Calculated band gap and volume per atom for crystals that contain copper

The table below lists band gap and volume per atom for 16 crystals that contain copper, calculated with HSE06 in VASP 6.6.1. Mean atomic masses follow from the formulas alone and are not part of the computed results.

```
crystal        structure  band gap (eV)  mean atomic mass (u)  volume per atom (Å³)
CuAsN2             I-42d            1.6                    42                 11.14
Ga2CuAgO4          P-6m2            1.7                    47                 11.56
LaAlCu2O4           C2/m            2.6                    45                 13.88
CuAg           CsCl type            0.0                    86                 14.88
LaCuO2          P6_3/mmc            3.9                    59                 18.08
GaCuS2              R-3m            1.6                    49                 19.35
ZnCu2GeSe4         I-42m            0.9                    73                 22.08
CuSiBiS              R3m            0.9                    83                 23.48
MgCuAgSiSe4          I-4            1.9                    67                 23.67
Ga6Cu2AsP3Te4       Fmm2            1.1                    76                 24.02
CdCuAgSiSe4          I-4            1.4                    78                 24.22
Ga6Cu2As3PTe4       Fmm2            1.0                    82                 24.74
AlCuHg2Se4           I-4            0.9                   101                 25.41
AlCuTe2            P-4m2            1.6                    86                 27.60
AlCuTe2           Pmn2_1            1.0                    86                 27.88
Cu2HgSnTe4          Fmm2            0.5                   120                 30.37
```

The largest volume per atom in the table is that of Cu2HgSnTe4, at 30.37 Å³, and the smallest is that of CuAsN2, at 11.14 Å³. The data show that a higher mean atomic mass is usually found alongside a larger volume per atom. MgCuAgSiSe4 and CuAg do not follow the tendency. The volume per atom is 23.67 Å³ for MgCuAgSiSe4 and 14.88 Å³ for CuAg, so larger for MgCuAgSiSe4, while the mean atomic mass of MgCuAgSiSe4 (67 u) is lower than that of CuAg (86 u).